## Calculated minimum direct gaps of crystals that contain scandium

Listed here are 8 crystals that contain scandium with their minimum direct gaps, calculated at the PBE level using GPAW. The structures used here had previously been relaxed with PBEsol. The mean atomic mass is fixed by the formula of each crystal and is therefore not a calculated result.

| crystal | structure | minimum direct gap (eV) | mean atomic mass (u) |
|---|---|---|---|
| ScGa2BN4 | Cm | 2.247 | 31.4 |
| ScIn3O6 | P-3m1 | 1.472 | 48.5 |
| Sc2O3 | R-3c | 4.343 | 27.6 |
| ScGe2SbTe5 | Cm | 0.572 | 105.6 |
| ScAl2InO6 | Cm | 3.591 | 31.0 |
| YScAl2O6 | R3 | 4.809 | 28.4 |
| ScAlN2 | R-3m | 2.595 | 25.0 |
| KScZr2O6 | P4/mmm | 2.004 | 36.2 |

A higher mean atomic mass usually goes with a smaller minimum direct gap in this table. YScAl2O6 does not fit this tendency: its mean atomic mass is higher than that of ScAlN2 (28.4 u against 25.0 u), yet its minimum direct gap is larger (4.809 eV against 2.595 eV). Crystals that contain aluminium, of which there are 3, average 3.665 eV in minimum direct gap, while the others average 2.128 eV. Calculations of this kind do not show whether all of these crystals can be made, and some of them exist only on paper.